The table below lists Debye temperature, elastic constant C11, bulk modulus and Young's modulus for 14 crystals that contain nickel. All values were calculated with SevenNet-0 in SevenNet.

<table>
<tr><th>crystal</th><th>elastic Debye temperature (K)</th><th>C11 (GPa)</th><th>bulk modulus (GPa)</th><th>Young's modulus (GPa)</th></tr>
<tr><td>Li4NiF7 (F-43m)</td><td>311.06</td><td>52.72</td><td>45.1</td><td>30.9</td></tr>
<tr><td>NiRuSn8 (I-4c2)</td><td>149.93</td><td>88.32</td><td>65.5</td><td>35.9</td></tr>
<tr><td>Ni2CuAg3Sn2 (P-4m2)</td><td>165.72</td><td>123.30</td><td>102.8</td><td>41.8</td></tr>
<tr><td>NiGe2 (fluorite)</td><td>209.37</td><td>126.72</td><td>100.4</td><td>49.0</td></tr>
<tr><td>ThNi2 (cubic Laves)</td><td>126.02</td><td>136.01</td><td>126.2</td><td>30.7</td></tr>
<tr><td>FeCo3Ni3 (R3m)</td><td>386.93</td><td>145.15</td><td>68.0</td><td>142.5</td></tr>
<tr><td>ScNiGe (P-62m)</td><td>329.99</td><td>173.33</td><td>131.2</td><td>103.3</td></tr>
<tr><td>Hf2NiPtGe2 (R3m)</td><td>208.06</td><td>183.12</td><td>139.9</td><td>84.9</td></tr>
<tr><td>Fe2Co3Ni3 (P4mm)</td><td>338.69</td><td>185.35</td><td>153.1</td><td>120.7</td></tr>
<tr><td>TiNiGe (half-Heusler)</td><td>307.59</td><td>188.79</td><td>142.9</td><td>92.9</td></tr>
<tr><td>Co6NiPt (P4/mmm)</td><td>356.74</td><td>259.64</td><td>201.4</td><td>171.8</td></tr>
<tr><td>Ni3SeO6 (R3)</td><td>532.12</td><td>264.47</td><td>153.0</td><td>179.7</td></tr>
<tr><td>Ni2Pt12Ru (I4/m)</td><td>215.59</td><td>274.34</td><td>219.2</td><td>131.7</td></tr>
<tr><td>CoNiPt (P4/nmm)</td><td>299.66</td><td>347.52</td><td>252.1</td><td>164.2</td></tr>
</table>

- The elastic constant C11 is highest for CoNiPt (347.52 GPa) and lowest for Li4NiF7 (52.72 GPa).
- As a general tendency, the bulk modulus is higher in crystals whose elastic constant C11 is higher.
- An exception appears for FeCo3Ni3 and Ni2CuAg3Sn2, where FeCo3Ni3 has the higher elastic constant C11 (145.15 GPa against 123.30 GPa) but a lower bulk modulus (68.0 GPa against 102.8 GPa).